### A table of density and mean nearest-neighbour distance for crystals that contain selenium

For 15 crystals that contain selenium, the density and mean nearest-neighbour distance were calculated with rev-vdW-DF2, using VASP. The results are gathered in the table below. The mean atomic mass follows from the formula alone, so it is not among the calculated results.

```
crystal,density (g/cm³),mean atomic mass (u),mean nearest-neighbour distance (Å)
W4Te7Se (Cm),9.49,142,2.69
NbPtTe2Se2 (P3m1),7.88,117,2.64
TaSe2 (R3m),8.53,113,2.61
PtSbSe3 (C2/m),7.98,111,2.65
In2TeSe (P3m1),5.50,109,2.77
TaPt2Se4S2 (P3m1),8.31,106,2.50
Zr4Te5Se3 (Pm),6.00,103,2.79
WMoSe4 (Cm),8.02,99,2.54
Zn2SnTe2Se (P3m1),6.56,97,2.84
Ga2InTeSe2 (Cm),5.24,90,2.56
NbW3Se3S5 (Pm),7.42,87,2.47
Nb2TeSeS2 (P3m1),5.82,76,2.55
ZrNbSn2Se4S4 (P3m1),5.05,72,2.63
CuSe (wurtzite),5.81,71,2.36
Sn3SeO6 (P-1),5.37,53,1.94
```

The density ranges from 5.05 g/cm³ for ZrNbSn2Se4S4 to 9.49 g/cm³ for W4Te7Se. If we compare the density with the mean atomic mass, we see a general tendency for a higher density to come with a higher mean atomic mass. NbW3Se3S5 and In2TeSe are one example that goes against this tendency. NbW3Se3S5 has the higher density (7.42 g/cm³ against 5.50 g/cm³), but its mean atomic mass is lower: 87 u against 109 u. In2TeSe has heavier atoms than NbW3Se3S5, yet it is less dense. This follows from the room its atoms occupy, 32.932 Å³ per atom against 19.418 Å³, since density is the mean atomic mass divided by the volume per atom. If we take the 3 crystals that contain tungsten, their mean density is 8.31 g/cm³. For the remaining crystals it is 6.50 g/cm³.